Here I report calculated density and maximum zone-centre phonon frequency without LO shift for 10 crystals of two elements. All values come from SevenNet-0 calculations carried out in SevenNet 0.13.0.

```
crystal,density (g/cm³),"max. phonon at Γ, no LO shift (cm⁻¹)"
Al2O3 (R3m),3.649,775.7
Ni4N (R-3m),8.378,451.6
TiN (zinc blende),4.206,415.4
Si3Sn (P-4m2),3.621,413.1
MoN (WC type),8.897,374.0
FeCo9 (P-6m2),8.972,289.6
Co5Ir (C2/m),11.761,252.4
Co3W (Cu3Au type),12.815,222.6
TiAg3 (Cu3Au type),8.738,205.7
Zn3Pt2 (P6_3/mmc),11.086,172.9
```

Co3W shows the highest density in the table, 12.815 g/cm³, while Si3Sn shows the lowest, 3.621 g/cm³. Across the table, the maximum zone-centre phonon frequency without LO shift and the density broadly move in opposite directions.

An exception is found for Ni4N and Si3Sn: the maximum zone-centre phonon frequency without LO shift of Ni4N is higher (451.6 cm⁻¹ against 413.1 cm⁻¹), yet its density is higher (8.378 g/cm³ against 3.621 g/cm³). FeCo9 is a further exception: its maximum zone-centre phonon frequency without LO shift is higher than that of TiAg3 (289.6 cm⁻¹ against 205.7 cm⁻¹), yet its density is higher than that of TiAg3 (8.972 g/cm³ against 8.738 g/cm³). I find a mean density of 11.183 g/cm³ for the 3 crystals that contain cobalt, and of 6.939 g/cm³ for all others.